# Results for crystals that contain sulfur: Poisson's ratio and Young's modulus

The table lists the Poisson's ratio and Young's modulus of 7 crystals that contain sulfur, calculated with PBEsol+D3(BJ) in VASP.

```
crystal,structure,Poisson's ratio,Young's modulus (GPa)
Cd4TeSe2S,P-42m,0.382,40
ZnCd3S4,P-43m,0.372,54
InCuSeS,Pmm2,0.361,63
CuInS2,P-4m2,0.362,69
ZnBeS2,P-4m2,0.282,121
LaS,rock salt,0.296,121
LuS,rock salt,0.300,146
```

As a tendency, crystals whose Poisson's ratio is higher have a lower Young's modulus. A counterexample is LuS, whose Poisson's ratio of 0.300 is higher than the 0.282 of ZnBeS2, while its Young's modulus, 146 GPa, is higher than the 121 GPa found for ZnBeS2. No crystal in the table exceeds the Poisson's ratio of Cd4TeSe2S (0.382), and none falls below that of ZnBeS2 (0.282).